**A table of volume per atom and band gap for crystals of space group I-4m2**

Calculations with HSE06 in the unnamed code supply the volume per atom and band gap of 11 crystals of space group I-4m2, which the following table sets side by side. The formula alone fixes the mean atomic mass, so this column is not a computed result.

```json
[
  {"crystal": "SrTiNiAs2", "mean atomic mass (u)": 69, "volume per atom (Å³)": 20.238, "band gap (eV)": 0.5},
  {"crystal": "LuScNb2O8", "mean atomic mass (u)": 44, "volume per atom (Å³)": 13.508, "band gap (eV)": 5.3},
  {"crystal": "Mg2Hg3Te5", "mean atomic mass (u)": 129, "volume per atom (Å³)": 34.686, "band gap (eV)": 1.0},
  {"crystal": "AlGaPN", "mean atomic mass (u)": 35, "volume per atom (Å³)": 12.836, "band gap (eV)": 0.0},
  {"crystal": "TiSnO4", "mean atomic mass (u)": 38, "volume per atom (Å³)": 12.510, "band gap (eV)": 4.0},
  {"crystal": "Ga3As2P", "mean atomic mass (u)": 65, "volume per atom (Å³)": 22.059, "band gap (eV)": 1.7},
  {"crystal": "Mg2CdHg2Te5", "mean atomic mass (u)": 120, "volume per atom (Å³)": 34.688, "band gap (eV)": 1.3},
  {"crystal": "ZnCd4Te4Se", "mean atomic mass (u)": 110, "volume per atom (Å³)": 32.720, "band gap (eV)": 1.5},
  {"crystal": "Mg2Cd3Te5", "mean atomic mass (u)": 102, "volume per atom (Å³)": 34.692, "band gap (eV)": 2.1},
  {"crystal": "Nb4CN2", "mean atomic mass (u)": 59, "volume per atom (Å³)": 11.907, "band gap (eV)": 0.0},
  {"crystal": "LiIn2BiS2", "mean atomic mass (u)": 85, "volume per atom (Å³)": 27.296, "band gap (eV)": 0.0}
]
```

The volume per atom ranges from 11.907 Å³ for Nb4CN2 up to 34.692 Å³ for Mg2Cd3Te5. Where the volume per atom is larger, the mean atomic mass tends to be higher too. Compare AlGaPN with Nb4CN2. The volume per atom is larger for AlGaPN, 12.836 Å³ against 11.907 Å³, and still the mean atomic mass of AlGaPN is lower: 35 u against 59 u. Among the crystals, 4 contain tellurium. Their mean volume per atom is 34.197 Å³, against 17.193 Å³ for all the others.